## Calculated ionisation energy and electron affinity of films that contain germanium

Each of the 15 films that contain germanium below was calculated with LDA in SIESTA 5.4.2, and the table gives the resulting ionisation energy and electron affinity. These values rest on structures relaxed earlier with PBE.

| crystal | crystal structure | film | ionisation energy (eV) | electron affinity (eV) |
|---|---|---|---|---|
| Si2GeSn(11-20) | R3m | 6.2 Å, H-capped | 4.83 | 3.42 |
| MgGeN2(100) | Pna2_1 | 13.9 Å | 4.94 | 3.65 |
| Ge3Sn(100) | Pmn2_1 | 8.4 Å, H-capped | 4.80 | 3.71 |
| SiGe(11-20) | R-3m | 9.9 Å, H-capped | 4.61 | 3.76 |
| CaGaGeH(11-20) | P3m1 | 6.2 Å | 4.17 | 3.79 |
| GePb3C2(11-20) | P3m1 | 8.0 Å | 4.35 | 4.32 |
| Ge4Se5S3(100) | C2 | 10.2 Å | 5.73 | 4.54 |
| GeSn(0001) | R-3m | 7.2 Å, H-capped | 4.67 | 4.62 |
| Si3GeC2(100) | C2 | 10.2 Å | 4.97 | 4.78 |
| Si2GeN4(010) | P2_1/m | 7.5 Å | 6.00 | 5.17 |
| Ge2SiN4(010) | P2_1/m | 7.6 Å | 5.99 | 5.17 |
| ZnGeN2(11-20) | R3m | 9.7 Å | 5.63 | 5.33 |
| ZnGeO3(11-20) | R-3 | 5.0 Å | 7.37 | 5.48 |
| Ge3N4(0001) | P6_3/m | 4.7 Å | 6.25 | 5.96 |
| GeO2(001) | rutile | 7.3 Å | 7.22 | 7.01 |

Sorting by electron affinity roughly sorts by ionisation energy as well, in the same direction. CaGaGeH(11-20) and Si2GeSn(11-20) go the other way. Although the electron affinity of CaGaGeH(11-20) is larger (3.79 eV versus 3.42 eV), its ionisation energy of 4.17 eV is lower than the 4.83 eV found for Si2GeSn(11-20). The ionisation energy is highest for ZnGeO3(11-20) (7.37 eV) and lowest for CaGaGeH(11-20) (4.17 eV).